## Effective hole mass, density and band gap of crystals that contain oxygen

9 crystals that contain oxygen. Columns: effective hole mass, density and band gap. Values calculated with PBEsol, run in VASP.

| crystal | structure | hole mass (mₑ) | density (g/cm³) | band gap (eV) |
|---|---|---|---|---|
| HfTi2Pb3O9 | P4/mmm | 0.42 | 9.06 | 1.6 |
| LiAuO | Cmme | 0.39 | 8.43 | 1.1 |
| CaMg2Hg3O6 | C2/m | 1.25 | 7.51 | 2.1 |
| Ba2ScTaO6 | Pmm2 | 1.64 | 7.17 | 1.2 |
| SrZr3Pb2O9 | Amm2 | 1.70 | 7.08 | 3.1 |
| LaSc2BiO6 | P-3m1 | 1.56 | 6.05 | 1.4 |
| HfSi3O8 | P2/m | 1.61 | 6.05 | 1.8 |
| InPO4 | Cmmm | 1.47 | 5.80 | 1.0 |
| SrCaSb4O12 | P-31m | 3.44 | 5.32 | 2.9 |

In most rows a higher density goes with a smaller effective hole mass. Counterexample: density of Ba2ScTaO6 is higher than that of InPO4 (7.17 g/cm³, 5.80 g/cm³), yet the effective hole mass of Ba2ScTaO6 is larger (1.64 mₑ, 1.47 mₑ). Range of density: from 5.32 g/cm³ for SrCaSb4O12 to 9.06 g/cm³ for HfTi2Pb3O9.